# Calculated longitudinal speed of sound, Debye temperature, effective electron mass and Poisson's ratio for crystals of three elements

Below are longitudinal speed of sound, Debye temperature, effective electron mass and Poisson's ratio of 10 crystals of three elements. All values were calculated in ABINIT 10.8.3 with LDA.

```
crystal     structure  longitudinal speed of sound (km/s)  elastic Debye temperature (K)  electron mass (mₑ)  Poisson's ratio
Ba4S3O          Pm-3m                               4.447                         271.50                 0.4             0.26
Ta2PbO6         P-31m                               4.492                         325.97                 0.9             0.31
LiAgS    half-Heusler                               4.526                         289.71                 0.1             0.34
NbFeBi   half-Heusler                               4.798                         305.63                 0.3             0.34
NaLi2As       Heusler                               5.159                         419.97                 0.3             0.19
Al2SbAs         P-4m2                               5.193                         329.91                 0.1             0.27
ZrCoAs   half-Heusler                               6.149                         453.04                 2.3             0.28
NbFeAs   half-Heusler                               6.523                         482.84                 0.3             0.29
ZrCoP    half-Heusler                               6.781                         500.18                 2.5             0.29
ScAl2N3         I-4m2                               9.082                         679.93                 0.5             0.33
```

Longitudinal speed of sound and Debye temperature tend to rise together. Compared with Ta2PbO6, LiAgS has the higher longitudinal speed of sound (4.526 km/s against 4.492 km/s), yet its Debye temperature of 289.71 K is lower than the 325.97 K of Ta2PbO6. The Debye temperature is highest for ScAl2N3 (679.93 K) and lowest for Ba4S3O (271.50 K).